### Calculated change in volume per atom and maximum gap near the Fermi level: point defects in crystals that contain selenium

The table below lists the change in volume per atom and maximum gap near the Fermi level of 16 point defects in crystals that contain selenium, calculated with PBEsol in the unnamed plane-wave code.

| crystal | crystal structure | defect | change in volume (%) | max. gap near the Fermi level (eV) |
|---|---|---|---|---|
| Zn3Te2Se | I-4m2 | As-doped, cell of 30 atoms | −1.75 | 0.99 |
| Cd3TeSe2 | P3m1 | 12.5% P | −1.46 | 0.28 |
| GaAgSe2 | I-42d | P-doped, cell of 32 atoms | −1.00 | 0.22 |
| Pb2TeSe | P-1 | As-doped, cell of 32 atoms | −0.77 | 0.31 |
| PbSe | rock salt | Gd-doped, cell of 32 atoms | −0.45 | 0.27 |
| MnGa2Se4 | I-4 | Ag-doped, cell of 35 atoms | −0.39 | 0.61 |
| Pb8Te4Se3S | C2/m | 12.5% Bi | −0.34 | 0.27 |
| MgZnSe2 | R-3m | P-doped, cell of 52 atoms | −0.33 | 0.35 |
| MgSe | zinc blende | Mo-doped, cell of 54 atoms | −0.01 | 1.23 |
| Zn2SeS | R3m | Mg-doped, cell of 28 atoms | 1.18 | 1.53 |
| BaAgSeF | P4/nmm | Rb-doped, cell of 32 atoms | 1.18 | 1.31 |
| BaSc2Se4O12 | P-1 | Bi-doped, cell of 38 atoms | 1.41 | 3.85 |
| Ga2Se3 | Cc | I-doped, cell of 50 atoms | 1.88 | 1.04 |
| ZnH4SeN2 | P2_1 | Cd-doped, cell of 32 atoms | 3.46 | 2.22 |
| BeCd3Se2S2 | Cmm2 | In-doped, cell of 32 atoms | 4.25 | 0.96 |
| Zn5Se2S3 | R3m | I-doped, cell of 30 atoms | 4.68 | 1.25 |

In most cases, the crystals whose change in volume per atom is larger are also those whose maximum gap near the Fermi level is larger. One exception is Pb8Te4Se3S with 12.5% Bi, whose change in volume per atom of −0.34 % is larger than the −1.75 % of As-doped Zn3Te2Se, whilst its maximum gap near the Fermi level, 0.27 eV, is smaller than 0.99 eV.

The largest change in volume per atom in the table belongs to I-doped Zn5Se2S3 and the smallest change in volume per atom to As-doped Zn3Te2Se. The 4 crystals that contain tellurium have a mean change in volume per atom of −1.08 %, the others one of 1.32 %.